Crystals with the rock-salt structure: Debye temperature, volume per atom and Poisson's ratio

In this table, 6 crystals with the rock-salt structure appear with their Debye temperature, volume per atom and Poisson's ratio. None of the numbers were measured. All were calculated with PET-OMat-S in UPET 0.3.1.

```
crystal  elastic Debye temperature (K)  volume per atom (Å³)  Poisson's ratio
SnSb                               207                  29.5            0.278
SnAs                               276                  24.3            0.254
ScAs                               389                  20.7            0.248
SnP                                317                  21.9            0.242
TbO                                374                  14.2            0.238
VC                                 961                   9.0            0.189
```

Of all entries, SnSb has the highest Poisson's ratio (0.278) and VC the lowest (0.189). Crystals with a higher Poisson's ratio mostly have a larger volume per atom as well, though the rule does not hold for every pair. For ScAs and SnP the tendency is reversed: Poisson's ratio 0.248 against 0.242, volume per atom 20.7 Å³ against 21.9 Å³, so ScAs has the higher Poisson's ratio but the smaller volume per atom. For the crystals that contain tin, 3 in number, the mean Poisson's ratio is 0.258. The rest come to 0.225. In the series SnP 0.242, SnAs 0.254, SnSb 0.278, only one element changes, moving down its group, and the Poisson's ratio rises step by step.